**Formation energy and band gap computed for crystals of space group Pc that contain phosphorus**

This table lists the formation energy and band gap of 9 crystals of space group Pc that contain phosphorus, calculated with PBEsol in Quantum ESPRESSO. The column of mean atomic mass is computed from composition, not from the calculations.

```
crystal,formation energy (eV/atom),band gap (eV),mean atomic mass (u)
GaIn2SbAsP,-0.125,0.00,88
In4As3P,-0.197,0.00,89
ZnPdP4,-0.253,0.45,49
Ga4SbAs2P,-0.266,0.23,73
Ga4As3P,-0.332,0.72,67
AlGaInP3,-0.381,1.28,51
Al4As3P,-0.469,1.30,45
Nb4SbAsP2,-0.727,0.00,79
Nb2AsPO8,-2.131,2.32,35
```

As a tendency, the band gap is smaller for crystals whose mean atomic mass is higher. One case that departs from this is Ga4As3P, whose mean atomic mass of 67 u exceeds the 49 u of ZnPdP4, while its band gap of 0.72 eV is larger than the 0.45 eV of ZnPdP4.

Along the series Al4As3P 1.30 eV, Ga4As3P 0.72 eV, In4As3P 0.00 eV, in which one element is replaced by the next one down its group, the band gap decreases at each step. The mean band gap is 0.08 eV for the 3 crystals that contain antimony and 1.01 eV for the rest of the table.

Band gaps calculated with PBEsol are usually smaller than measured ones.